The table lists longitudinal speed of sound and volume per atom for 13 crystals of space group P6_3/mmc, calculated with PET-MAD-S 1.6 in UPET. Unlike the other columns, the mean atomic mass is fixed by the formula alone.

```
crystal	longitudinal speed of sound (km/s)	mean atomic mass (u)	volume per atom (Å³)
BaAgBi	3.049	151.39	33.36
CaLaSn	3.940	99.23	30.68
NaAuAs	2.970	98.29	23.63
YMgAg	3.829	73.69	23.17
Mg3Sn	4.412	47.91	22.27
NaCuAs	3.971	53.82	20.53
Si	8.360	28.09	20.19
NaAgAs	3.765	68.59	19.07
MgHfSi	5.079	76.96	17.53
LiBeAs	5.673	30.29	15.76
Pd	4.357	106.42	14.94
Zr2SN2	6.531	48.50	14.60
CuScO2	6.847	35.12	12.70
```

A higher mean atomic mass generally goes with a lower longitudinal speed of sound here, though not in every case. Not every pair fits. Although the mean atomic mass of Pd is higher than that of NaAgAs (106.42 u, 68.59 u), its longitudinal speed of sound, 4.357 km/s, is higher than the 3.765 km/s of NaAgAs. If the table is split, the 3 crystals that contain silver come to a mean longitudinal speed of sound of 3.548 km/s, the rest to 5.214 km/s.